For 10 fluorine vacancies in crystals that contain fluorine I computed the outward shift of the neighbours, maximum gap near the Fermi level and maximum atomic spin moment with PBE in VASP. The table gives the results.

| crystal | crystal structure | defect | mean outward shift of neighbours (Å) | max. gap near the Fermi level (eV) | max. spin moment of an atom (μB) |
|---|---|---|---|---|---|
| Na3ZrF8 | Cmcm | F vacancy (next to 1 Na and 1 Zr), cell of 23 atoms | 0.00 | 4.81 | 0.392 |
| LiPF6 | R-3 | F vacancy, +3% biaxial strain in the (0001) plane, cell of 31 atoms | −0.04 | 3.38 | 0.303 |
| MgZnF4 | Cmmm | F vacancy (next to 2 Mg and 1 Zn), −2% biaxial strain in the (001) plane, cell of 23 atoms | −0.07 | 2.95 | 0.267 |
| Ba2Zr2N3F3 | P-4m2 | F vacancy (4-fold site), cell of 29 atoms | −0.06 | 0.67 | 0.140 |
| CaF2 | fluorite | F vacancy, cell of 23 atoms | 0.02 | 5.31 | 0.043 |
| RbMgF3 | cubic perovskite | F vacancy, cell of 34 atoms | 0.07 | 5.13 | 0.039 |
| MgF2 | P4_2/mnm | F vacancy, cell of 23 atoms | 0.01 | 4.71 | 0.038 |
| H4NF | P6_3mc | F vacancy, cell of 35 atoms | 0.03 | 4.91 | 0.037 |
| Na5LiF6 | P-3m1 | F vacancy (site 2 of 3), cell of 35 atoms | 0.06 | 4.45 | 0.021 |
| LiF | rock salt | F vacancy, cell of 31 atoms | 0.04 | 5.78 | 0.015 |

The F vacancy in LiF has the largest maximum gap near the Fermi level in the table (5.78 eV), and the F vacancy in Ba2Zr2N3F3 has the smallest maximum gap near the Fermi level (0.67 eV). In general, where the maximum gap near the Fermi level is larger, the outward shift of the neighbours tends to be larger too. The F vacancy in CaF2 and the F vacancy in Na5LiF6 go against this. The F vacancy in CaF2 has the larger maximum gap near the Fermi level of the two (5.31 eV against 4.45 eV), but its outward shift of the neighbours of 0.02 Å is smaller than the 0.06 Å of the F vacancy in Na5LiF6.